**Crystals of space group C2/m: band gaps**

The table below gives the band gaps of 7 crystals of space group C2/m, which I calculated with rev-vdW-DF2 in VASP. Before these calculations, I relaxed all structures with r2SCAN+D3(BJ). I did not calculate the mean atomic mass. It follows from the chemical formula.

| crystal | band gap (eV) | mean atomic mass (u) |
|---|---|---|
| Hf2Te3S | 0.000 | 128.64 |
| ZrHf3Se8 | 0.385 | 104.87 |
| HfPtS4 | 0.515 | 83.64 |
| BiBr | 0.520 | 144.44 |
| HfSn3S8 | 0.538 | 65.92 |
| BiI | 0.680 | 167.94 |
| ZrHfS4 | 0.894 | 66.33 |

I see no clear relation between mean atomic mass and band gap in this table. ZrHfS4 has the largest band gap in the table, at 0.894 eV, and Hf2Te3S the smallest, at 0.000 eV.